The table lists the elastic constant C33 and estimated Vickers hardness of 13 crystals that contain germanium. The values were calculated with SevenNet-l3i5 in SevenNet.

```
crystal     structure  C33 (GPa)  estimated Vickers hardness (GPa)
Si3Ge3N8           R3     427.40                              17.9
Ge3Sn3N8         R-3m     356.12                              15.5
Si4GeC5           I-4     295.85                              19.0
Si3GeSn2C4        R3m     294.14                              10.2
Ge3Sn3N8          P-6     256.06                               7.8
GeSn2N4         I-42d     206.07                               9.6
Si11Ge3           R3m     151.57                               6.6
Si7Ge5           P3m1     143.34                               6.2
SiGe         wurtzite     134.99                               5.8
Si3Ge7            R3m     118.48                               5.1
Si3Ge2Sn         P3m1     112.63                               5.0
SiGeSn2           R3m     101.20                               2.8
Si3Ge3Sn2        P3m1     100.40                               3.8
```

The lowest estimated Vickers hardness is found for SiGeSn2, with 2.8 GPa. The highest is found for Si4GeC5, with 19.0 GPa. Most crystals with a higher estimated Vickers hardness also show a higher elastic constant C33. Compare Si4GeC5 and Si3Ge3N8. The estimated Vickers hardness is 19.0 GPa for Si4GeC5 and 17.9 GPa for Si3Ge3N8. The elastic constant C33 is 295.85 GPa for Si4GeC5 and 427.40 GPa for Si3Ge3N8. So Si4GeC5 has the higher estimated Vickers hardness but the lower elastic constant C33. Averaged over the 4 crystals that contain nitrogen, the estimated Vickers hardness is 12.7 GPa. Averaged over the others, it is 7.2 GPa.